Results for crystals that contain gadolinium: maximum atomic spin moments

For 12 crystals that contain gadolinium, the maximum atomic spin moments were calculated with r2SCAN in VASP. The results are given in the following table. Prior to these calculations, all structures were relaxed with PBEsol. Unlike the other columns, the mean atomic mass derives from the chemical formula alone.

| crystal | mean atomic mass (u) | max. spin moment of an atom (μB) |
|---|---|---|
| GdMg (CsCl type) | 91 | 7.043 |
| Gd2TeSe (R-3m) | 130 | 6.839 |
| LaGdPd4 (F-43m) | 120 | 6.837 |
| GdScIr4 (F-43m) | 162 | 6.823 |
| GdNbSe4 (C2/c) | 94 | 6.776 |
| Gd2CF2 (P-3m1) | 73 | 6.772 |
| GdCl3 (P6_3/m) | 66 | 6.766 |
| Gd2SeO2 (P-3m1) | 85 | 6.754 |
| GdNbO4 (I4_1/a) | 52 | 6.750 |
| YbGdAl2O6 (P-3m1) | 48 | 6.741 |
| GdCoNi4 (Cmmm) | 75 | 6.713 |
| GdCo5 (P6/mmm) | 75 | 6.599 |

The data indicate that maximum atomic spin moment and mean atomic mass tend to increase together. A larger maximum atomic spin moment is mostly accompanied by a higher mean atomic mass. One exception is GdMg, compared with GdScIr4. Although the maximum atomic spin moment of GdMg is larger (7.043 μB against 6.823 μB), its mean atomic mass (91 u) is lower than that of GdScIr4 (162 u). A further exception concerns GdNbO4 and GdCo5: GdNbO4 has the larger maximum atomic spin moment (6.750 μB against 6.599 μB), yet its mean atomic mass (52 u) is lower than that of GdCo5 (75 u).